Here we collect calculated density of states near the Fermi level and maximum atomic spin moment for 8 crystals that contain tellurium. The calculations used LDA and were run in GPAW 26.7.0. We took the structures as relaxed with PBE and did not relax them again. Keep in mind that the mean atomic mass is taken from the formula and is not an outcome of the calculations.

| crystal | structure | mean atomic mass (u) | DOS within 0.2 eV of the Fermi level (states/eV per atom) | max. spin moment of an atom (μB) |
|---|---|---|---|---|
| V2Te3 | R-3 | 96.9 | 1.20 | 1.9 |
| Li2FeTe2 | P-4m2 | 65.0 | 0.97 | 3.2 |
| Co3PtTe4 | P2/m | 110.3 | 0.91 | 0.0 |
| Co3CuTe4 | P2/m | 93.8 | 0.84 | 0.0 |
| CrTe | NiAs type | 89.8 | 0.65 | 3.3 |
| IrMoTe2Se2 | P2/m | 116.9 | 0.56 | 0.4 |
| MnCuTe2 | P-3m1 | 93.4 | 0.51 | 3.7 |
| TaVTe8 | P422 | 125.3 | 0.37 | 0.0 |

The mean atomic mass and the maximum atomic spin moment tend to move in opposite directions here: a higher mean atomic mass usually comes with a smaller maximum atomic spin moment. IrMoTe2Se2 and Co3CuTe4 go against this trend. IrMoTe2Se2 has the higher mean atomic mass of the two (116.9 u against 93.8 u), yet its maximum atomic spin moment (0.4 μB) is larger than that of Co3CuTe4 (0.0 μB). Co3CuTe4 and MnCuTe2 have nearly the same mean atomic mass (93.8 u and 93.4 u) but clearly different maximum atomic spin moments: 0.0 μB and 3.7 μB.